The band gaps given below for 10 crystals that contain boron come from calculations with GLLB-SC in GPAW 26.7.0. Each structure was first relaxed with PBE, and these calculations started from the result. Unlike the other columns, the mean atomic mass comes straight from the chemical formula and was not calculated.

```
crystal        structure  mean atomic mass (u)  band gap (eV)
BPO4                 I-4                 17.63           11.6
NaMgBO3             C2/c                 17.68            7.3
B6As                R-3m                 19.97            3.7
BP           zinc blende                 20.89            1.8
YAl4BN6             P3m1                 24.31            4.3
Sc2AlGaB2N6           Cm                 24.36            4.1
Sr2MgB2O6           C2/m                 28.83            8.3
BAs          zinc blende                 42.87            1.8
B3SbAs2               Cm                 50.67            1.3
B4Sb3As            P-43m                 60.43            1.2
```

As a rule, though not in every case, the crystals with a larger band gap are those with a lower mean atomic mass. Sr2MgB2O6 and B6As go against this tendency: with a band gap of 8.3 eV, Sr2MgB2O6 exceeds B6As (3.7 eV) in this respect, yet its mean atomic mass, 28.83 u, is higher than that of B6As, 19.97 u. The band gap is largest for BPO4 (11.6 eV) and smallest for B4Sb3As (1.2 eV). The 3 crystals that contain oxygen have a mean band gap of 9.1 eV, compared with 2.6 eV for the others.